# Crystals that contain bismuth: elastic constant C12, elastic constant C44, elastic constant C13 and density

The table lists the calculated elastic constant C12, elastic constant C44, elastic constant C13 and density of 14 crystals that contain bismuth, obtained with PET-MAD-S 1.6 in UPET 0.3.1.

| crystal | structure | C12 (GPa) | C44 (GPa) | C13 (GPa) | density (g/cm³) |
|---|---|---|---|---|---|
| Zr2Rh2BiSb | R3m | 100.33 | 54.0 | 100.5 | 9.33 |
| CuBiBr4 | R-3m | 24.99 | 11.7 | 19.7 | 5.74 |
| RbZnBi | P4/nmm | 10.30 | 10.2 | 12.4 | 6.01 |
| Bi2TeO2 | I4/mmm | 60.65 | 23.9 | 40.6 | 9.44 |
| Ga2In2BiSbP2 | P3m1 | 32.12 | 20.4 | 32.8 | 5.64 |
| InCuPdBi | P3m1 | 82.20 | 40.0 | 66.8 | 10.02 |
| Ag3Bi2PSe6 | P-3m1 | 44.52 | 20.5 | 47.5 | 7.41 |
| CuPd2Bi | P-6m2 | 107.51 | 34.7 | 91.9 | 10.57 |
| Ca4SnBi | P4mm | 8.51 | 19.9 | 19.1 | 4.06 |
| CaCdBiF | P4/nmm | 23.64 | 21.9 | 34.1 | 6.94 |
| Al4Bi2SbP | I-42m | 39.49 | 40.2 | 40.1 | 5.00 |
| LiIn2BiSe2 | I-4m2 | 20.88 | 22.4 | 26.0 | 5.57 |
| ScAg3Bi2Se6 | P-3m1 | 47.20 | 15.7 | 46.1 | 7.30 |
| K6BiSb | P-6m2 | 9.96 | 6.0 | 4.0 | 2.66 |

The highest density, 10.57 g/cm³, belongs to CuPd2Bi, the lowest, 2.66 g/cm³, to K6BiSb. A higher elastic constant C12 tends to go with a higher density. The tendency does not hold for Al4Bi2SbP and RbZnBi: the elastic constant C12 of Al4Bi2SbP is higher (39.49 GPa against 10.30 GPa), while its density is lower (5.00 g/cm³ against 6.01 g/cm³). For the 3 crystals that contain copper, the mean density is 8.78 g/cm³, against 6.31 g/cm³ for the others.